### Maximum zone-centre phonon frequency without LO shift, Young's modulus, bulk modulus and formation energy of crystals of four elements: calculated values

The table lists the maximum zone-centre phonon frequency without LO shift, Young's modulus, bulk modulus and formation energy of 12 crystals of four elements, calculated with PBEsol in the unnamed plane-wave code.

```
crystal             max. phonon at Γ, no LO shift (cm⁻¹)  Young's modulus (GPa)  bulk modulus (GPa)  formation energy (eV/atom)
Ga2InAsP2 (Imm2)                                   363.9                    105                  73                       -0.30
Li4CuAuSb2 (R3m)                                   381.8                     74                  60                       -0.49
Mg2ZnCd2S5 (Imm2)                                  394.6                     54                  63                       -0.98
ZrTiTaSi6 (P2)                                     394.8                    308                 163                       -0.62
Hf2TaWN2 (P4mm)                                    528.8                    173                 175                       -0.55
Zr2Ta2VN5 (P-6m2)                                  621.5                    467                 298                       -1.34
Ba2TiRuO6 (P4/mmm)                                 659.2                    260                 186                       -2.56
TiTaCN (P-6m2)                                     679.8                    314                 282                       -0.85
Ba2HfNbO6 (P4/mmm)                                 680.4                    251                 177                       -3.17
TiNbCN (P4mm)                                      688.1                    483                 305                       -1.19
BaNaTa2O6 (P4/mmm)                                 776.1                    278                 200                       -2.86
RbKNb2O6 (P4/mmm)                                  822.7                    299                 189                       -2.56
```

The formation energy ranges from -3.17 eV/atom for Ba2HfNbO6 to -0.30 eV/atom for Ga2InAsP2. The formation energy and the maximum zone-centre phonon frequency without LO shift tend to move in opposite directions. Where the formation energy is higher, the maximum zone-centre phonon frequency without LO shift is mostly lower. Compare TiNbCN and Ba2TiRuO6. The formation energy is -1.19 eV/atom for TiNbCN and -2.56 eV/atom for Ba2TiRuO6, and the maximum zone-centre phonon frequency without LO shift is 688.1 cm⁻¹ for TiNbCN and 659.2 cm⁻¹ for Ba2TiRuO6. The crystal with the higher formation energy thus has the higher maximum zone-centre phonon frequency without LO shift, against the tendency. The 4 crystals that contain oxygen have a mean formation energy of -2.79 eV/atom. The others average -0.79 eV/atom.